## Calculated distance to the site's neighbours, substitution energy and change in volume per atom for point defects in crystals that contain yttrium

Using SevenNet 0.13.0 with SevenNet-l3i5, I calculated the distance to the site's neighbours, substitution energy and change in volume per atom of 10 point defects in crystals that contain yttrium, as listed below.

\begin{tabular}{lrrrrr}
\hline
crystal & crystal structure & defect & mean distance to neighbours (Å) & substitution energy (eV) & change in volume (\%) \\
\hline
YSc2N3 & I4/mmm & O-doped, cell of 30 atoms & 2.3677 & -3.18 & 0.1 \\
YZn & CsCl type & Li-doped, cell of 32 atoms & 3.1753 & 0.80 & 0.6 \\
YGa2N3 & P3m1 & Zn-doped, cell of 24 atoms & 2.1158 & 1.57 & 0.4 \\
YScAlInO6 & R3 & Si-doped, cell of 40 atoms & 1.8549 & 1.88 & -0.6 \\
Y2Sc2InN5 & R3m & Hg-doped, cell of 40 atoms & 2.4414 & 2.42 & 0.4 \\
Y3Sc2Al2N7 & R3m & C-doped, cell of 42 atoms & 2.2419 & 2.79 & 0.2 \\
Y2CO & R-3m & Cl-doped, cell of 28 atoms & 2.6973 & 2.90 & 3.3 \\
YSc4GaN6 & P2/m & C-doped, cell of 24 atoms & 2.2868 & 2.98 & 1.2 \\
YSc4N5 & R-3m & C-doped, cell of 30 atoms & 2.3559 & 3.23 & 0.7 \\
LaY2N3 & P-3m1 & C-doped, cell of 24 atoms & 2.5742 & 3.44 & 0.7 \\
\hline
\end{tabular}

In terms of change in volume per atom, Cl-doped Y2CO was at the top with 3.3 % and Si-doped YScAlInO6 at the bottom with -0.6 %. There was a general tendency for a larger change in volume per atom to go with a higher substitution energy.

Li-doped YZn and C-doped Y3Sc2Al2N7 did not fit this. The change in volume per atom of Li-doped YZn was larger (0.6 % against 0.2 %), but its substitution energy was lower, 0.80 eV against 2.79 eV. Taking only the 6 crystals that contain scandium, I got a mean change in volume per atom of 0.3 %. The others gave a mean of 1.2 %.

For the defect energies, the defects were neutral and atoms were exchanged with the pure elements.